This table covers 8 crystals of space group P4/mmm. For each crystal it gives the formation energy and volume per atom. The values come from calculations with LDA, run in VASP. Volumes from LDA tend to be slightly smaller than measured ones. As a result, the densities come out slightly too high.

```
crystal     formation energy (eV/atom)  volume per atom (Å³)
Al4Ni2AgRu                      −0.513                 12.79
CoPt6Si                         −0.175                 14.05
AgRu                             0.660                 14.57
RbNaPb2Cl6                      −1.429                 33.46
RbLiPb2Cl6                      −1.365                 33.42
RbKPb2Cl6                       −1.538                 33.49
MgCdTeSe                        −0.665                 23.50
MgPt2W                          −0.539                 15.03
```

The table shows a tendency. The formation energy mostly falls as the volume per atom grows. AgRu and Al4Ni2AgRu form an exception. AgRu has the larger volume per atom of the two, with 14.57 Å³ against 12.79 Å³. Its formation energy, however, is higher, with 0.660 eV/atom against −0.513 eV/atom. The 3 crystals that contain lead have a mean formation energy of −1.444 eV/atom. The remaining crystals have a mean of −0.246 eV/atom.